This table holds calculated elastic constant C44 and Debye temperature for 10 crystals that contain silver. The calculations used PBEsol as implemented in VASP.

| crystal | C44 (GPa) | elastic Debye temperature (K) |
|---|---|---|
| Cs2YAgCl6 (P4/mmm) | 6.4 | 179.88 |
| GaInAg2Se4 (I-4) | 21.7 | 190.93 |
| BaAg2S2 (P-3m1) | 11.7 | 215.11 |
| LaMg2Ag (Heusler) | 20.2 | 216.99 |
| ZnAg3 (Cu3Au type) | 53.2 | 243.86 |
| Na2AgN (P4/mmm) | 7.6 | 279.55 |
| CoAg (NiAs type) | 42.6 | 330.28 |
| Ca3Ag3As2P (P-62m) | 46.5 | 336.08 |
| Ti2Ag (I4/mmm) | 77.0 | 342.52 |
| LaAl3Ag2 (P6/mmm) | 58.7 | 364.82 |

In most cases, the elastic constant C44 is higher where the Debye temperature is higher. Compare Na2AgN and GaInAg2Se4: Debye temperature 279.55 K against 190.93 K, elastic constant C44 7.6 GPa against 21.7 GPa. Despite the higher Debye temperature, Na2AgN has the lower elastic constant C44. Cs2YAgCl6 sits at the bottom in Debye temperature with 179.88 K. LaAl3Ag2 sits at the top with 364.82 K.

Calculations of this kind say nothing about synthesis. Some of the crystals listed exist only on paper.